Crystals that contain titanium: densities of states near the Fermi level

Below are 10 crystals that contain titanium with their densities of states near the Fermi level. The values come from WC calculations run in FLEUR. The structures come from an earlier relaxation with r2SCAN. The mean atomic mass comes from the formula alone, not from the calculations.

```
crystal   structure  DOS within 0.2 eV of the Fermi level (states/eV per atom)  mean atomic mass (u)
Ti5Ru3       P4/mmm                                                        0.7                  67.8
Ti2WSi2      P4/mbm                                                        0.4                  67.1
TiTaC2         Pmmn                                                        0.3                  63.2
Ti2PdSi2     P4/mbm                                                        0.5                  51.7
TiMo2Si6       C222                                                        0.4                  45.4
TiMoSi4        C2/m                                                        0.3                  42.7
TiNbAl4        Amm2                                                        0.4                  41.5
Ti2Al6Mo       C222                                                        0.9                  39.3
TiAl5Co      P4/mmm                                                        0.4                  34.5
TiVN2          R-3m                                                        0.6                  31.7
```

The mean atomic mass of Ti5Ru3 is 67.8 u, close to the 67.1 u of Ti2WSi2. The density of states near the Fermi level, however, is 0.7 states/eV per atom for Ti5Ru3 and 0.4 states/eV per atom for Ti2WSi2. Sorted by mean atomic mass, the crystals show no orderly pattern in their densities of states near the Fermi level.